The shear modulus, bulk modulus and effective electron mass listed here for 13 crystals that contain sodium are calculated values (PBEsol, VASP).

```
crystal,structure,shear modulus (GPa),bulk modulus (GPa),electron mass (mₑ)
Na3LiBr4,P-43m,2.55,15.88,0.40
Na4I3Cl,Pm-3m,9.88,18.29,0.29
Na4HCl3,Pm-3m,15.54,24.85,0.61
Na2MgSeS,I2_12_12_1,11.34,25.53,0.26
NaGaSe2,I-42d,8.82,28.36,0.20
NaSbTeSe,P2/m,19.77,34.47,0.15
Na2Sb2TeSe3,Pm,21.26,36.84,0.15
NaAsTeSe,R3m,22.41,39.13,0.12
NaGa2AgSe4,I-4,11.94,44.29,0.12
Na2Mg2CS,P4mm,23.96,44.49,0.17
NaLaMg4P4,P2/m,38.13,58.25,0.42
NaLaO2,R-3m,35.52,69.48,0.45
NaLaTi2O6,P4/mmm,99.21,192.18,0.60
```

Here the shear modulus gives no clear indication of the effective electron mass. Crystals that contain selenium (6 in the table) average 0.17 mₑ in effective electron mass, while the others average 0.42 mₑ.